The table lists 10 crystals that contain magnesium with their static permittivity, birefringence and refractive index. We calculated these values with PBE, using VASP. The calculations do not produce the mean atomic mass. We obtain it from the formula of each crystal.

| crystal | structure | static relative permittivity | birefringence, extraordinary less ordinary index | mean atomic mass (u) | long-wavelength refractive index |
|---|---|---|---|---|---|
| Mg3ZnTe4 | P-43m | 9 | 0.00 | 81.09 | 2.49 |
| CaMgS2 | R-3m | 14 | 0.01 | 32.13 | 2.29 |
| La2MgTiO6 | R-3 | 78 | -0.07 | 44.60 | 2.28 |
| MgSc4ZnN4F4 | F-43m | 13 | 0.00 | 28.68 | 2.18 |
| Mg3Se2S | I-4m2 | 7 | 0.00 | 43.82 | 2.11 |
| Mg3ZnS4 | P-43m | 7 | 0.00 | 33.32 | 2.11 |
| Mg2SnO4 | spinel | 10 | 0.00 | 33.05 | 1.97 |
| BaNa2MgPNO8 | P3 | 12 | -0.01 | 27.18 | 1.69 |
| KMgF3 | cubic perovskite | 7 | 0.00 | 24.08 | 1.43 |
| CaMgF4 | I4_1md | 7 | 0.02 | 23.40 | 1.43 |

For the 3 crystals that contain fluorine, the refractive index averages 1.68. For the others, it averages 2.13. Crystals with a higher mean atomic mass tend to have a higher refractive index. The trend is not strict. Compare Mg3Se2S with CaMgS2. The mean atomic mass is higher for Mg3Se2S (43.82 u against 32.13 u). The refractive index is lower for Mg3Se2S (2.11 against 2.29).